**Distance to the site's neighbours and change in volume per atom, point defects in crystals that contain indium**

Calculated distance to the site's neighbours and change in volume per atom of 13 point defects in crystals that contain indium. Method PBE+D3(BJ), program VASP 6.6.1.

```
crystal     crystal structure                                             defect  mean distance to neighbours (Å)  change in volume (%)
In2SeS                  P-6m2                          N-doped, cell of 32 atoms                             2.16                  -2.4
In4TeSe2S                P3m1                         Zn-doped, cell of 32 atoms                             2.53                  -2.0
In4TeSeS2                P3m1                         As-doped, cell of 32 atoms                             2.64                  -1.9
GaIn3Te4                 P3m1                                           16.7% Cd                             2.81                  -1.9
GaIn3S4                  P3m1                                             25% Cl                             2.79                  -1.3
In4Te2SeS                P3m1                         As-doped, cell of 32 atoms                             2.64                  -1.1
In6Te3Se2S               P3m1                                           5.56% Cd                             2.79                  -0.7
GaIn3TeSe3               P3m1                         Ge-doped, cell of 32 atoms                             2.72                  -0.7
VInP2Br2                P-6m2                                             25% Si                             2.46                  -0.1
Ga3InSe3S                P3m1                         Sb-doped, cell of 32 atoms                             2.58                   0.4
GaInS2                  P-3m1                                           6.25% As                             2.43                   0.4
In3Ag7                   P3m1                                           11.1% Sn                             3.01                   0.5
LiInO2                 P4/nmm  12.5% Mn, +1.5% biaxial strain in the (001) plane                             1.96                   1.7
```

Distance to the site's neighbours shows no clear dependence on change in volume per atom among these crystals.